Table of density and volume per atom: crystals that contain ruthenium

Calculated with PBE in VASP 6.6.1: density and volume per atom of 13 crystals that contain ruthenium.

```
crystal   structure  density (g/cm³)  volume per atom (Å³)
Tl3Ru    Cu3Au type             12.7                 23.27
CoRu4      P6_3/mmc             11.6                 13.31
CuRu          Fd-3m             10.4                 13.19
Ru3P     Cu3Au type             10.3                 13.42
ZrRuN2       P4/mmm              8.7                 10.54
LiRu2        P6/mmm              8.3                 13.86
In4Ru         Im-3m              7.5                 24.80
Al3Ru2         R-3m              6.4                 14.58
KCdRu        P4/mmm              4.6                 30.13
Al3Ru         Im-3m              4.3                 17.67
KRu          I4/mmm              4.0                 28.95
RuBrCl4       P-43m              2.5                 35.95
Na4Ru         Pm-3m              2.0                 31.89
```

Volume per atom and density tend to move in opposite directions. A larger volume per atom usually comes with a lower density. Tl3Ru and ZrRuN2 go against this. Tl3Ru has the larger volume per atom (23.27 Å³ against 10.54 Å³), yet its density is higher: 12.7 g/cm³ against 8.7 g/cm³. Why is Tl3Ru denser than ZrRuN2 when its volume per atom is larger? Its mean atomic mass is 178.6 u, against 55.1 u. Density is mean atomic mass divided by volume per atom, so the heavier atoms account for it. Of all entries, RuBrCl4 shows the largest volume per atom (35.95 Å³) and ZrRuN2 the smallest (10.54 Å³).